## A table of basal-plane product of resistivity and mean free path, basal-plane Drude plasma energy, density of states near the Fermi level and density for crystals of space group P-3m1

For this part of the report we calculated the basal-plane product of resistivity and mean free path, basal-plane Drude plasma energy, density of states near the Fermi level and density of 7 crystals of space group P-3m1 using PBE in VASP 6.6.1, and the results are collected in the table.

```
crystal   basal-plane product of resistivity and mean free path (×10⁻¹⁶ Ω m²)  basal-plane Drude plasma energy (eV)  DOS within 0.2 eV of the Fermi level (states/eV per atom)  density (g/cm³)
LaZn2Al2                                                                13.34                                  4.36                                                        0.8             4.70
Zr2CrCN2                                                                13.14                                  4.81                                                        0.3             6.72
Al3CoRu2                                                                 9.19                                  5.45                                                        0.7             7.30
Ni2Ge3                                                                   8.50                                  6.40                                                        0.5             7.37
TiTa2C3                                                                  8.94                                  6.51                                                        0.3            11.31
TaW2                                                                     9.00                                  7.10                                                        0.4            18.15
W2Mo                                                                     7.69                                  7.69                                                        0.5            15.98
```

The highest density we found belongs to TaW2, at 18.15 g/cm³. The lowest belongs to LaZn2Al2, at 4.70 g/cm³. Crystals with a higher density mostly also have a higher basal-plane Drude plasma energy. This does not hold for TaW2 and W2Mo, though: the density of TaW2 is higher (18.15 g/cm³ compared with 15.98 g/cm³), yet its basal-plane Drude plasma energy is lower than that of W2Mo (7.10 eV compared with 7.69 eV).

Because PBE tends to make volumes slightly too large, the densities it gives are usually slightly too low.